Maximum instantaneous d-shell moments of crystals of two elements

The table lists the maximum instantaneous d-shell moments of 11 crystals of two elements, calculated with PBEsol+DMFT in w2dynamics. The geometries come from an earlier relaxation with r2SCAN. DMFT describes the paramagnet at 600 K. The column of mean atomic mass is taken from the formula alone.

```
crystal   structure  mean atomic mass (u)  max. instantaneous moment of a d shell (μB)
TiIr3    Cu3Au type                 156.1                                          1.6
HfCo      CsCl type                 118.7                                          1.5
Ti3Ag5         Amm2                  85.4                                          1.9
Nb4Cu3       P6/mmm                  80.3                                          1.8
CoGe2        rutile                  68.1                                          1.3
VGe2         P6_222                  65.4                                          1.9
ZnFe5          Cmmm                  57.4                                          2.5
Nb4N5          I4/m                  49.1                                          1.6
Al2Ni        P2_1/m                  37.6                                          1.0
V2S5           C2/c                  37.5                                          2.4
TiC         WC type                  29.9                                          1.5
```

- Of all entries, ZnFe5 has the largest maximum instantaneous d-shell moment, at 2.5 μB, while Al2Ni has the smallest, at 1.0 μB.
- In this table, mean atomic mass and maximum instantaneous d-shell moment show no clear relation.
- Al2Ni and V2S5 almost match in mean atomic mass (37.6 u against 37.5 u). Their maximum instantaneous d-shell moments, 1.0 μB and 2.4 μB, do not.